# Calculated maximum gap near the Fermi level and maximum atomic spin moment for point defects in crystals that contain fluorine

Below you find the maximum gap near the Fermi level and maximum atomic spin moment of 7 point defects in crystals that contain fluorine. None of these values were measured. They were calculated with HSE06 in the unnamed plane-wave code. The structures used here were not relaxed with the same method. They were relaxed beforehand with PBEsol.

| crystal | crystal structure | defect | max. gap near the Fermi level (eV) | max. spin moment of an atom (μB) |
|---|---|---|---|---|
| MnNiF4 | Cmmm | F vacancy (next to 1 Mn and 2 Ni), cell of 23 atoms | 1.815 | 4.196 |
| Fe2TeSO8F2 | C2 | O vacancy (site 3 of 4), cell of 27 atoms | 2.525 | 4.050 |
| CoF2 | P4_2/mnm | Fe-doped, −1.6% biaxial strain in the (001) plane, cell of 24 atoms | 3.112 | 3.422 |
| CdPtF6 | R-3 | F interstitial, cell of 33 atoms | 3.621 | 0.204 |
| K2TiF6 | P-3m1 | F interstitial, cell of 28 atoms | 4.274 | 0.467 |
| RbBF4 | Cmcm | Zn-doped, cell of 36 atoms | 6.469 | 0.279 |
| SrCaF4 | P4/mmm | Ca vacancy, cell of 47 atoms | 8.557 | 0.203 |

Now compare the maximum gap near the Fermi level with the maximum atomic spin moment. Crystals with a larger maximum gap near the Fermi level mostly have a smaller maximum atomic spin moment. This is a tendency, not a strict rule. Take the F interstitial in K2TiF6 and the F interstitial in CdPtF6 as a counterexample. Their maximum gap near the Fermi level values are 4.274 eV and 3.621 eV. Their maximum atomic spin moment values are 0.467 μB and 0.204 μB. So the F interstitial in K2TiF6 has the larger maximum gap near the Fermi level, but its maximum atomic spin moment is larger. Which crystal has the largest maximum atomic spin moment? The answer is the F vacancy in MnNiF4, with 4.196 μB. The smallest maximum atomic spin moment is found for the Ca vacancy in SrCaF4, with 0.203 μB.